**Distance to the site's neighbours, density of states near the Fermi level and change in volume per atom for germanium-doped crystals**

We calculated the distance to the site's neighbours, density of states near the Fermi level and change in volume per atom of 14 germanium-doped crystals with PBEsol, using VASP. The values are collected below.

\begin{tabular}{lrrrrr}
\hline
crystal & crystal structure & defect & mean distance to neighbours (Å) & DOS within 0.4 eV of the Fermi level (states/eV per atom) & change in volume (\%) \\
\hline
Cu3AsS4 & P-43m & Ge-doped, cell of 32 atoms & 2.2752 & 0.40 & -0.357 \\
Ti2CN & P4/mmm & Ge-doped, cell of 32 atoms & 2.3123 & 0.34 & 4.156 \\
MgNi2Sb & Heusler & Ge-doped, cell of 32 atoms & 2.5108 & 0.46 & -1.461 \\
Al2Pt & antifluorite & Ge-doped, cell of 24 atoms & 2.5491 & 0.38 & 0.026 \\
In2SbAs & R3m & Ge-doped, cell of 28 atoms & 2.6026 & 0.14 & -1.621 \\
In3Sb2As & P3m1 & Ge-doped, cell of 24 atoms & 2.6371 & 0.16 & -0.164 \\
WSi2 & I4/mmm & Ge-doped, cell of 27 atoms & 2.6389 & 0.14 & 0.637 \\
ScP & rock salt & Ge-doped, cell of 32 atoms & 2.6818 & 0.20 & 0.660 \\
MgAgSb & half-Heusler & Ge-doped, cell of 24 atoms & 2.7018 & 0.16 & -1.976 \\
Al3NiPtRh & P4mm & Ge-doped, cell of 24 atoms & 2.7928 & 0.41 & 0.480 \\
Ti2NbAl9 & C2/m & Ge-doped, cell of 36 atoms & 2.8155 & 0.34 & -0.295 \\
TaNbAl6 & Cmmm & Ge-doped, cell of 32 atoms & 2.8225 & 0.21 & -0.186 \\
TiNbAlC & P-6m2 & Ge-doped, +0.5\% biaxial strain in the (0001) plane, cell of 32 atoms & 2.9398 & 0.35 & -0.640 \\
Li6Tl5Cd & P3m1 & Ge-doped, cell of 36 atoms & 3.0625 & 0.34 & -1.446 \\
\hline
\end{tabular}

In this set, the distance to the site's neighbours does not follow the density of states near the Fermi level in any clear way.